The table below lists the distance to the site's neighbours and maximum gap near the Fermi level of 14 silicon-doped crystals, all of which were calculated with PBEsol in Quantum ESPRESSO 7.5.

| crystal | crystal structure | defect | mean distance to neighbours (Å) | max. gap near the Fermi level (eV) |
|---|---|---|---|---|
| GaN | zinc blende | Si-doped, cell of 32 atoms | 1.78 | 1.808 |
| AlBN2 | P-4m2 | Si-doped, cell of 32 atoms | 2.02 | 1.399 |
| K3Ta3B2O12 | P-62m | Si-doped, cell of 40 atoms | 1.56 | 2.862 |
| BN | wurtzite | Si-doped, −0.75% biaxial strain in the (0001) plane, cell of 36 atoms | 1.82 | 2.583 |
| Ge3Sb2O9 | – | Si-doped, sheet, cell of 28 atoms | 1.63 | 4.088 |
| Al5InAs4P2 | Pmm2 | Si-doped, cell of 24 atoms | 2.44 | 0.868 |
| AlN | rock salt | Si-doped, cell of 54 atoms | 2.01 | 3.869 |
| GaInN2 | P3m1 | Si-doped, cell of 36 atoms | 2.32 | 0.286 |
| AlGaB4N6 | Pm | Si-doped, cell of 24 atoms | 1.78 | 1.272 |
| MgGeAs2 | I-42d | Si-doped, cell of 32 atoms | 2.36 | 0.760 |
| AlNiF5 | Immm | Si-doped, cell of 28 atoms | 1.69 | 1.754 |
| Al3BN4 | P-42m | Si-doped, +2.4% biaxial strain in the (001) plane, cell of 32 atoms | 1.74 | 2.328 |
| Al2BAsP2 | I-4m2 | Si-doped, cell of 30 atoms | 2.36 | 0.497 |
| LiNbO2 | P6_3/mmc | Si-doped, cell of 32 atoms | 2.57 | 1.201 |

Of all the crystals in the table, Si-doped LiNbO2 has the largest distance to the site's neighbours at 2.57 Å, while Si-doped K3Ta3B2O12 has the smallest distance to the site's neighbours at 1.56 Å. There is a tendency in the table for a larger maximum gap near the Fermi level to go together with a smaller distance to the site's neighbours, even if not every crystal fits it. When Si-doped AlN and Si-doped AlNiF5 are compared, the tendency is reversed: Si-doped AlN has the larger maximum gap near the Fermi level, 3.869 eV against 1.754 eV, yet its distance to the site's neighbours is larger, 2.01 Å against 1.69 Å. If the table is split into the 3 crystals that contain arsenic and the others, the mean distance to the site's neighbours is 2.39 Å for the first group and 1.90 Å for the second.